Computed minimum direct gap, mean nearest-neighbour distance and electron affinity of films that contain selenium

Below are 11 films that contain selenium. For each one, the table shows the minimum direct gap, mean nearest-neighbour distance and electron affinity that come out of our PBE calculations in VASP 6.6.1.

| crystal | crystal structure | film | minimum direct gap (eV) | mean nearest-neighbour distance (Å) | electron affinity (eV) |
|---|---|---|---|---|---|
| Ca3Se2S(11-20) | P-6m2 | 8.2 Å | 2.334 | 2.7943 | 2.5 |
| Na2Se(110) | – | 10 Å, Na at the surface | 2.074 | 2.8937 | 2.6 |
| MgPbTeSe(11-20) | R3m | 4.3 Å | 2.174 | 2.6978 | 3.3 |
| Sb4Te5Se(010) | Cm | 4.2 Å | 1.514 | 2.7428 | 3.5 |
| MgSe(110) | rock salt | 3.9 Å | 1.755 | 2.5179 | 3.6 |
| Zn5TeSeS3(100) | Imm2 | 8.0 Å | 1.407 | 2.3592 | 3.8 |
| Mg3Zn3Se5S(010) | Cm | 12.3 Å | 2.125 | 2.4530 | 3.9 |
| ZnCdSeS(11-20) | P3m1 | 6.2 Å | 2.033 | 2.3918 | 3.9 |
| Cd3TeSeS(11-20) | P3m1 | 6.6 Å | 1.490 | 2.6090 | 4.1 |
| Sc2GeTe2Se2(010) | Imm2 | 8.7 Å | 0.766 | 2.6822 | 4.2 |
| Cd3Se2S(110) | – | 13 Å, S at the surface | 1.075 | 2.5935 | 4.7 |

If we compare any two crystals, the one with the larger minimum direct gap most often has the smaller electron affinity. Take Mg3Zn3Se5S(010) and Sb4Te5Se(010). The minimum direct gap of Mg3Zn3Se5S(010) is larger, 2.125 eV against 1.514 eV, but its electron affinity, 3.9 eV, is larger than that of Sb4Te5Se(010), 3.5 eV.